**Transverse speed of sound, density and Young's modulus computed for crystals that contain antimony**

This entry recorded the transverse speed of sound, density and Young's modulus of 7 crystals that contain antimony. All values were calculated at the SevenNet-l3i5 level with SevenNet.

```json
[
  {"crystal": "Li2NbSbO6 (R-3)", "transverse speed of sound (km/s)": 4.207, "density (g/cm³)": 4.92, "Young's modulus (GPa)": 217.2},
  {"crystal": "HfSnPb4Sb2O13 (Cm)", "transverse speed of sound (km/s)": 2.808, "density (g/cm³)": 8.43, "Young's modulus (GPa)": 169.8},
  {"crystal": "K2NaSbS4 (I-42m)", "transverse speed of sound (km/s)": 1.153, "density (g/cm³)": 2.59, "Young's modulus (GPa)": 9.6},
  {"crystal": "Sc5Al2Sb7 (C2/m)", "transverse speed of sound (km/s)": 1.796, "density (g/cm³)": 5.30, "Young's modulus (GPa)": 46.4},
  {"crystal": "Mn3FeSb4 (P2/m)", "transverse speed of sound (km/s)": 2.082, "density (g/cm³)": 7.59, "Young's modulus (GPa)": 79.6},
  {"crystal": "In2SbP (P-4m2)", "transverse speed of sound (km/s)": 2.000, "density (g/cm³)": 5.06, "Young's modulus (GPa)": 52.7},
  {"crystal": "GaSbO4 (P3_121)", "transverse speed of sound (km/s)": 1.684, "density (g/cm³)": 4.32, "Young's modulus (GPa)": 30.9}
]
```

The highest Young's modulus was calculated for Li2NbSbO6, at 217.2 GPa, and the lowest Young's modulus for K2NaSbS4, at 9.6 GPa. The ranking by transverse speed of sound matched the ranking by Young's modulus without a single exception. A mean Young's modulus of 139.3 GPa was found for the 3 crystals that contain oxygen, compared with 47.1 GPa for the remainder.